**Calculated band gaps for crystals that contain indium**

The table lists band gaps for 10 crystals that contain indium, calculated with HSEsol in the unnamed plane-wave code. The crystal structures had been relaxed with PBE before these calculations. The mean atomic mass is derived from the composition alone, not from the calculations.

```
crystal,band gap (eV),mean atomic mass (u)
GaIn3Sb4 (Cm),0.0,112.65
GaIn3As4 (R3m),0.0,89.23
In4As3P (Cmm2),0.3,89.38
Al2GaInSb4 (Cm),0.6,90.69
GaIn2P3 (Imm2),1.4,65.38
Sc3InN4 (I4/mmm),1.6,38.21
ScAlIn4N6 (Cm),1.6,51.27
ScAlGa2In4N8 (C2),2.1,48.92
Sc3In2N5 (R-3m),2.3,43.45
AlInO3 (R3m),3.5,37.96
```

5 entries contain gallium. Their band gap averages 0.8 eV, compared with 1.9 eV for the others. Where the band gap is larger, the mean atomic mass is usually lower. The trend breaks for Al2GaInSb4 and GaIn3As4. Although the band gap of Al2GaInSb4 is larger, at 0.6 eV against 0.0 eV, its mean atomic mass of 90.69 u is higher than the 89.23 u of GaIn3As4.